# Calculated values of elastic constant C44, maximum atomic spin moment, degree of spin polarisation near the Fermi level and longitudinal speed of sound for a set of crystals that contain manganese

We ran PBEsol calculations in the unnamed code for 11 crystals that contain manganese, and the table shows the resulting elastic constant C44, maximum atomic spin moment, degree of spin polarisation near the Fermi level and longitudinal speed of sound.

```
crystal              C44 (GPa)  max. spin moment of an atom (μB)  degree of spin polarisation (%)  longitudinal speed of sound (km/s)
MnPd3 (Cu3Au type)      101.96                              3.85                                2                                 5.0
Mn3ZnGe2 (P6/mmm)        78.64                              1.54                                6                                 5.1
MnZnGe (P4/nmm)          36.68                              1.93                               15                                 5.0
HfVMn2 (Heusler)         50.03                              0.48                               19                                 5.3
MnCo3 (Cu3Au type)      225.76                              2.08                               34                                 6.6
ZrMn2 (cubic Laves)      46.31                              0.78                               36                                 5.7
MnAl2Ir (P4/mmm)        138.47                              1.62                               69                                 6.0
Mn4Co3Pd (P4/mmm)       122.14                              3.38                               70                                 6.1
MnGaCo2 (Heusler)       161.24                              2.58                               76                                 6.2
Mn4FeCo3 (P4/mmm)       155.06                              2.69                               80                                 6.6
Mn2ZnO6 (P-31m)          57.75                              1.92                              100                                 7.0
```

Of the crystals in the table, 4 contain cobalt. Their mean longitudinal speed of sound is 6.4 km/s, while the rest average 5.6 km/s. There is a general trend in the table for the degree of spin polarisation near the Fermi level to be higher where the longitudinal speed of sound is higher. One exception is MnCo3. Its longitudinal speed of sound is higher than that of Mn4Co3Pd (6.6 km/s against 6.1 km/s), yet its degree of spin polarisation near the Fermi level is lower (34 % against 70 %).